The table lists the electron affinity, band gap and ionisation energy of 10 films with (100) faces that contain germanium, as calculated with PBE in SIESTA.

```
crystal,crystal structure,film,electron affinity (eV),band gap (eV),ionisation energy (eV)
HfGeO4(100),Cmmm,6.5 Å,6.44,1.453,7.89
ZrGeO4(100),Cmmm,13.2 Å,6.64,0.928,7.57
TiGeO4(100),Cmmm,13.0 Å,6.01,1.529,7.54
GeO2(100),P4_12_12,7.5 Å,5.14,2.136,7.28
GeSe2(100),Fdd2,6.9 Å,4.01,1.156,5.17
Sc2GeTe4(100),I-4m2,8.9 Å,4.11,0.575,4.68
Si2Ge(100),C2/m,"11.8 Å, H-capped",3.49,1.041,4.53
SiGe2Pb(100),Pmn2_1,8.4 Å,4.29,0.208,4.50
Si3GeSn2(100),Imm2,"8.3 Å, H-capped",3.62,0.817,4.44
SiGe(100),Pnma,"9.8 Å, H-capped",3.71,0.681,4.39
```

In general, the ionisation energy is higher where the electron affinity is larger. An exception is seen for SiGe2Pb(100) and GeSe2(100): SiGe2Pb(100) has the larger electron affinity of the two (4.29 eV against 4.01 eV), yet its ionisation energy is lower (4.50 eV against 5.17 eV). Another exception is found for SiGe(100) and Si2Ge(100). Although SiGe(100) has the larger electron affinity (3.71 eV against 3.49 eV), its ionisation energy of 4.39 eV is lower than that of Si2Ge(100) (4.53 eV). The highest ionisation energy in the table is found for HfGeO4(100) (7.89 eV), the lowest for SiGe(100) (4.39 eV).